# Computed minimum direct gap, mean nearest-neighbour distance, maximum zone-centre phonon frequency without LO shift and minimum optical phonon frequency, crystals of two elements

Listed below are 16 crystals of two elements with their minimum direct gap, mean nearest-neighbour distance, maximum zone-centre phonon frequency without LO shift and minimum optical phonon frequency. All values were calculated with r2SCAN+rVV10, using VASP 6.6.1.

```
crystal,structure,minimum direct gap (eV),mean nearest-neighbour distance (Å),"max. phonon at Γ, no LO shift (cm⁻¹)",min. optical phonon at Γ (cm⁻¹)
InTe,P6_3/mmc,0.8,2.816,207,16
Sb2Se3,Pnma,1.1,2.651,231,17
AuI,P4_2/ncm,2.0,2.627,200,18
InSe,P-6m2,0.8,2.647,229,18
InSe,P6_3/mmc,0.8,2.647,228,18
AuBr,P4_2/ncm,1.8,2.478,244,22
CrSe2,P6_3/mmc,0.7,2.415,407,25
AuCl,P4_2/ncm,2.1,2.330,340,29
CuBr,P4/nmm,1.3,2.498,171,37
Sb2Se3,R-3m,0.1,2.833,211,51
Sc2Se3,Pnma,0.5,2.748,278,62
SnO,Pmn2_1,2.3,2.124,519,102
SnO2,rutile,1.8,2.054,774,111
SnS2,CdI2 type,2.2,2.570,351,211
SiO2,rutile,6.5,1.761,964,228
MoS2,R3m,1.8,2.404,469,287
```

SiO2 has the largest minimum direct gap in the table, at 6.5 eV, and Sb2Se3 (R-3m) the smallest, at 0.1 eV. As a rule, though with exceptions, a crystal with a larger minimum direct gap here has a smaller mean nearest-neighbour distance.

Sb2Se3 (Pnma) goes against this. Its minimum direct gap is larger than that of CrSe2 (1.1 eV against 0.7 eV), yet its mean nearest-neighbour distance is larger (2.651 Å against 2.415 Å). A further exception is SnS2 against SnO2. Its minimum direct gap is larger, 2.2 eV to 1.8 eV, but its mean nearest-neighbour distance, 2.570 Å, is larger than the 2.054 Å of SnO2. Mean minimum direct gap: 3.5 eV for the 3 crystals that contain oxygen, 1.2 eV for the rest.